Computed minimum optical phonon frequency, lattice parameter a and maximum zone-centre phonon frequency without LO shift for crystals of space group Pmm2 that contain selenium

Using VASP 6.6.1 at the LDA level, I obtained the minimum optical phonon frequency, lattice parameter a and maximum zone-centre phonon frequency without LO shift for 7 crystals of space group Pmm2 that contain selenium, as tabulated below.

```json
[
  {"crystal": "BeCdTeSe", "min. optical phonon at Γ (cm⁻¹)": 65.8, "a (Å)": 3.99, "max. phonon at Γ, no LO shift (cm⁻¹)": 470.85},
  {"crystal": "ZnCdTeSe", "min. optical phonon at Γ (cm⁻¹)": 43.4, "a (Å)": 4.29, "max. phonon at Γ, no LO shift (cm⁻¹)": 191.91},
  {"crystal": "CdSnTeSe", "min. optical phonon at Γ (cm⁻¹)": 42.5, "a (Å)": 4.30, "max. phonon at Γ, no LO shift (cm⁻¹)": 138.09},
  {"crystal": "CdHgTeSe", "min. optical phonon at Γ (cm⁻¹)": 25.4, "a (Å)": 4.43, "max. phonon at Γ, no LO shift (cm⁻¹)": 179.66},
  {"crystal": "Cd3HgTe2Se2", "min. optical phonon at Γ (cm⁻¹)": 23.3, "a (Å)": 4.42, "max. phonon at Γ, no LO shift (cm⁻¹)": 186.47},
  {"crystal": "ZnPbTeSe", "min. optical phonon at Γ (cm⁻¹)": -77.4, "a (Å)": 4.22, "max. phonon at Γ, no LO shift (cm⁻¹)": 216.67},
  {"crystal": "SrTiSeO2", "min. optical phonon at Γ (cm⁻¹)": -125.1, "a (Å)": 3.81, "max. phonon at Γ, no LO shift (cm⁻¹)": 762.02}
]
```

Of all entries, CdHgTeSe has the largest lattice parameter a (4.43 Å) and SrTiSeO2 the smallest (3.81 Å). A larger lattice parameter a mostly goes along with a lower maximum zone-centre phonon frequency without LO shift in this set. Compare CdHgTeSe and CdSnTeSe. The lattice parameter a of CdHgTeSe is larger (4.43 Å against 4.30 Å), but its maximum zone-centre phonon frequency without LO shift is higher (179.66 cm⁻¹ against 138.09 cm⁻¹), contrary to the tendency. In the phonon frequencies I list in this table, a negative value stands for an imaginary frequency, which indicates that the structure is not stable in this form.